# Calculated densities of states near the Fermi level of crystals of two elements

Values: densities of states near the Fermi level of 11 crystals of two elements, obtained from LDA calculations run in CP2K. All structures had been relaxed with r2SCAN first. No calculation is needed for the mean atomic mass: the formula gives it.

| crystal | structure | DOS within 0.2 eV of the Fermi level (states/eV per atom) | mean atomic mass (u) |
|---|---|---|---|
| Ni2Cu7 | P-31m | 0.52 | 62.5 |
| Ag2Te | Cmce | 0.11 | 114.4 |
| V3B2 | P4/mbm | 0.37 | 34.9 |
| NiSi | P2_13 | 0.34 | 43.4 |
| V3Sn | P6_3/mmc | 1.40 | 67.9 |
| AlNi2 | P-3m1 | 0.57 | 48.1 |
| InNi | CsCl type | 0.47 | 86.8 |
| AlCu | C2/m | 0.34 | 45.3 |
| V3Co | Pm-3n | 0.81 | 52.9 |
| Ti3Si | Pmmn | 0.77 | 42.9 |
| Zn2Al7 | P-31m | 0.35 | 35.5 |

No clear link between mean atomic mass and density of states near the Fermi level appears in these values. Mean density of states near the Fermi level: 0.86 states/eV per atom for the 3 crystals that contain vanadium, 0.43 states/eV per atom for the rest. Of all entries, V3Sn has the highest density of states near the Fermi level, at 1.40 states/eV per atom, while Ag2Te has the lowest, at 0.11 states/eV per atom.